Calculated data: minimum direct gap, mean nearest-neighbour distance and density of 12 crystals of two elements. Method: optB88-vdW. Program: SIESTA. The mean atomic mass is given for reference. It follows directly from the formula.

\begin{tabular}{lrrrrr}
\hline
crystal & structure & minimum direct gap (eV) & mean nearest-neighbour distance (Å) & density (g/cm³) & mean atomic mass (u) \\
\hline
FeSi & P2\_13 & 0.18 & 2.286 & 6.199 & 42 \\
Si3Ge & P2\_1/m & 0.41 & 2.399 & 3.010 & 39 \\
HfS2 & CdI2 type & 1.77 & 2.552 & 6.064 & 81 \\
AlSe & R3m & 1.92 & 2.493 & 3.392 & 53 \\
Ta2O5 & Pmm2 & 2.60 & 1.945 & 8.292 & 63 \\
SrSe & rock salt & 3.11 & 3.138 & 4.477 & 83 \\
Li2O & Pn-3m & 3.15 & 1.823 & 1.329 & 10 \\
CaO & rock salt & 4.05 & 2.409 & 3.332 & 28 \\
HfO2 & Pca2\_1 & 4.48 & 2.068 & 10.329 & 70 \\
PbF2 & Pnma & 4.53 & 2.504 & 8.391 & 82 \\
Al2O3 & R-3c & 5.83 & 1.877 & 3.828 & 20 \\
CaF2 & Pnma & 7.70 & 2.325 & 3.453 & 26 \\
\hline
\end{tabular}

- There is a tendency here. Crystals with a higher mean atomic mass usually have a larger mean nearest-neighbour distance.
- An example that breaks the trend is Ta2O5, whose mean atomic mass of 63 u is higher than the 28 u of CaO, but whose mean nearest-neighbour distance of 1.945 Å is smaller than the 2.409 Å of CaO.
- HfO2 and Si3Ge also break the trend. HfO2 has the higher mean atomic mass (70 u against 39 u), but its mean nearest-neighbour distance of 2.068 Å is smaller than the 2.399 Å of Si3Ge.